**Results for crystals that contain gallium: Poisson's ratio and shear modulus**

For 14 crystals that contain gallium, the Poisson's ratio and shear modulus were computed at the PBEsol level with Quantum ESPRESSO 7.5. The table gives the results. Unlike the other columns, the mean atomic mass comes from the formula and not from the calculations.

| crystal | structure | Poisson's ratio | shear modulus (GPa) | mean atomic mass (u) |
|---|---|---|---|---|
| LiGaTe2 | I-42d | 0.3152 | 12.6 | 82.97 |
| GaInCdSe4 | I-4 | 0.2706 | 18.7 | 87.55 |
| GaInS2 | Pmn2_1 | 0.2117 | 25.4 | 62.17 |
| GaIn3Sb2P2 | Amm2 | 0.2896 | 26.4 | 89.96 |
| BaGaSnH | P3m1 | 0.1936 | 32.3 | 81.69 |
| Ga3Sb2P | Imm2 | 0.2496 | 36.8 | 80.61 |
| AlGaInP3 | Imm2 | 0.2748 | 42.1 | 50.74 |
| GaNi | CsCl type | 0.3768 | 47.6 | 64.21 |
| ScGaN2 | Cm | 0.3224 | 61.9 | 35.67 |
| GaBAs2 | P-4m2 | 0.2181 | 67.2 | 57.59 |
| GaBP2 | P3m1 | 0.2076 | 81.7 | 35.62 |
| GaB2P3 | P3m1 | 0.2225 | 84.0 | 30.71 |
| AlGaIn2O6 | R3 | 0.2888 | 86.7 | 42.23 |
| TiGaN2 | P4/mmm | 0.2563 | 140.3 | 36.40 |

GaNi reaches the highest Poisson's ratio in the table (0.3768), while BaGaSnH has the lowest (0.1936). Sorting the crystals by mean atomic mass gives no recognizable pattern in the Poisson's ratio. LiGaTe2 and BaGaSnH nearly match in mean atomic mass (82.97 u and 81.69 u). In Poisson's ratio they are clearly apart, with 0.3152 for LiGaTe2 and 0.1936 for BaGaSnH. Among the 3 crystals that contain boron, the Poisson's ratio averages 0.2161. Outside this group the average is 0.2772.